For 7 point defects in crystals that contain iodine, the maximum atomic spin moment and gap between filled and empty levels were calculated with LDA, using SIESTA. The results are given in the following table. Structural relaxation had been carried out separately, with r2SCAN, prior to these calculations.

| crystal | crystal structure | defect | max. spin moment of an atom (μB) | gap between filled and empty levels (eV) |
|---|---|---|---|---|
| LiIO3 | P6_3 | W-doped, cell of 30 atoms | 0.146 | 0.00 |
| ZnI2 | – | Se-doped, sheet, cell of 36 atoms | 0.651 | 0.37 |
| Ba2I2O | Ibam | P-doped, cell of 50 atoms | 0.710 | 0.18 |
| CsIO3 | R3m | P-doped, cell of 45 atoms | 0.713 | 0.15 |
| Cs2IF | P4/mbm | Te-doped, cell of 32 atoms | 0.722 | 0.43 |
| RbKIBr | P4/mmm | S-doped, cell of 32 atoms | 0.824 | 0.00 |
| K3I2Cl | P-3m1 | S-doped, cell of 24 atoms | 0.859 | 0.00 |

For these crystals, the gap between filled and empty levels was not a useful guide to the maximum atomic spin moment, as the two showed no clear relation.